For 15 crystals that contain rubidium we computed the volume per atom and band gap at the PBE level in VASP 6.6.1. The results are given in the following table.

| crystal | structure | volume per atom (Å³) | band gap (eV) |
|---|---|---|---|
| CsRb3PbCl6 | R-3c | 36.62 | 4.197 |
| RbKHfCl6 | F-43m | 30.53 | 4.139 |
| Rb2Al2Bi2O7 | P-3m1 | 19.59 | 3.174 |
| Rb2CdSnBr6 | P4/mmm | 37.65 | 0.000 |
| RbClO4 | F-43m | 19.80 | 5.198 |
| CsRbICl | P4mm | 50.58 | 4.059 |
| RbOs2S6 | Fd-3m | 24.50 | 0.000 |
| RbBi2 | cubic Laves | 38.29 | 0.000 |
| Rb2PdCl4 | P4/mmm | 34.37 | 1.598 |
| Cs3RbCl4 | Cmmm | 35.94 | 4.933 |
| Rb3Na2Br5 | I4/mmm | 37.69 | 3.802 |
| RbNiCl3 | P6_3/mmc | 26.11 | 1.133 |
| Rb3BiSbCl9 | P3m1 | 34.88 | 2.763 |
| Rb2TeI6 | Fm-3m | 47.07 | 1.322 |
| RbZr2InO6 | I-42m | 13.74 | 1.665 |

The volume per atom is largest for CsRbICl (50.58 Å³) and smallest for RbZr2InO6 (13.74 Å³). We see no clear link between the volume per atom and the band gap for these crystals. If we take only the 3 crystals that contain oxygen, the mean volume per atom is 17.71 Å³. For the rest it is 36.19 Å³.